## Table of formation energy and band gap for crystals that contain oxygen

Calculations with vdW-DF-C09 in SIESTA give the formation energy and band gap of the 11 crystals that contain oxygen listed below.

| crystal | structure | formation energy (eV/atom) | band gap (eV) |
|---|---|---|---|
| La2ScAlO6 | R-3 | -3.7559 | 4.3 |
| SrCaZnWO6 | Pc | -2.8909 | 3.1 |
| Ba2SO | P4/mmm | -2.4706 | 1.6 |
| NaV2HO6 | R3 | -2.1723 | 2.2 |
| CaCo2O6 | P-31m | -1.5648 | 0.0 |
| Zn5CdO6 | P3m1 | -1.5427 | 0.2 |
| GaHO2 | R-3m | -0.8971 | 0.9 |
| CdNiO4 | Amm2 | -0.6641 | 0.0 |
| CoCuSeO | R3m | -0.3491 | 0.2 |
| CoPtSeO | R3m | -0.3337 | 0.0 |
| Au2O3 | Fdd2 | -0.1429 | 0.7 |

The formation energy ranges from -3.7559 eV/atom for La2ScAlO6 to -0.1429 eV/atom for Au2O3. Crystals with a higher formation energy mostly have a smaller band gap. Compare Au2O3 with CaCo2O6: a higher formation energy for Au2O3 (-0.1429 eV/atom against -1.5648 eV/atom) comes with a larger band gap (0.7 eV against 0.0 eV).